Computed data for crystals of space group P3m1: band gap, effective hole mass and effective electron mass

The table lists the calculated band gap, effective hole mass and effective electron mass of 6 crystals of space group P3m1, obtained with LDA in Elk. Structural relaxation was carried out beforehand with PBE+D3(BJ).

| crystal | band gap (eV) | hole mass (mₑ) | electron mass (mₑ) |
|---|---|---|---|
| Cd2BrCl3 | 2.6 | 1.02 | 0.317 |
| ZrPI | 1.3 | 0.91 | 0.652 |
| HfAsI | 1.1 | 0.91 | 0.457 |
| Ag4I3Cl | 0.9 | 0.57 | 0.203 |
| TiPI | 0.6 | 0.39 | 0.757 |
| WMoTeS3 | 0.4 | 0.86 | 0.553 |

A larger band gap mostly goes with a larger effective hole mass. Compared with WMoTeS3, Ag4I3Cl has the larger band gap (0.9 eV against 0.4 eV), yet its effective hole mass is smaller, at 0.57 mₑ against 0.86 mₑ.